### Table of volume per atom and band gap for crystals that contain iodine

The volume per atom and band gap in the following table are calculated values. They were obtained with r2SCAN+D3(BJ) in VASP for 9 crystals that contain iodine.

<table>
<tr><th>crystal</th><th>volume per atom (Å³)</th><th>band gap (eV)</th></tr>
<tr><td>H2C6S2I2O (P-1)</td><td>16.7</td><td>0.0</td></tr>
<tr><td>CuI (zinc blende)</td><td>26.7</td><td>1.7</td></tr>
<tr><td>VI2Cl2 (Cmmm)</td><td>28.8</td><td>0.5</td></tr>
<tr><td>AsTeI (P3m1)</td><td>31.9</td><td>1.2</td></tr>
<tr><td>BiI2 (I4/mmm)</td><td>34.8</td><td>0.0</td></tr>
<tr><td>HgI2 (Cmc2_1)</td><td>40.3</td><td>2.2</td></tr>
<tr><td>RbI (CsCl type)</td><td>42.1</td><td>4.2</td></tr>
<tr><td>TeI4 (I4_1/amd)</td><td>42.7</td><td>1.8</td></tr>
<tr><td>CsI (CsCl type)</td><td>47.6</td><td>4.6</td></tr>
</table>

The largest volume per atom in the table belongs to CsI and the smallest volume per atom to H2C6S2I2O. Crystals with a larger band gap tend to have a larger volume per atom as well. Not every pair fits. Take CuI (band gap 1.7 eV, volume per atom 26.7 Å³) and BiI2 (band gap 0.0 eV, volume per atom 34.8 Å³): CuI has the larger band gap, yet its volume per atom is smaller.